Table of lattice parameter a, shear modulus and elastic constant C11: crystals of space group Fd-3m

Using SevenNet at the SevenNet-l3i5 level, I obtained the lattice parameter a, shear modulus and elastic constant C11 of 7 crystals of space group Fd-3m, as listed below. The column of mean atomic mass needs no calculation, since the formula determines it.

```
crystal     a (Å)  mean atomic mass (u)  shear modulus (GPa)  C11 (GPa)
SnO2       8.9435                 50.24                   48     123.22
Sc2Hf2O7  10.2319                 50.81                   83     329.09
La2Zr2O7  10.8924                 52.02                   80     261.79
Lu2Zr2O7  10.4616                 58.58                   85     310.08
SnS2      10.5409                 60.94                   20      53.17
SnSe2     11.0965                 92.22                   13      41.42
SnTe2     11.9395                124.64                    6      22.27
```

Crystals with a higher elastic constant C11 mostly have a higher shear modulus as well. I note an exception in Sc2Hf2O7 and Lu2Zr2O7: Sc2Hf2O7 has the higher elastic constant C11 (329.09 GPa, against 310.08 GPa for Lu2Zr2O7), while its shear modulus of 83 GPa is lower than the 85 GPa of Lu2Zr2O7. The elastic constant C11 is highest for Sc2Hf2O7, with 329.09 GPa, and lowest for SnTe2, with 22.27 GPa. Averaged over the 4 crystals that contain tin, the elastic constant C11 is 60.02 GPa. The remaining crystals average 300.32 GPa.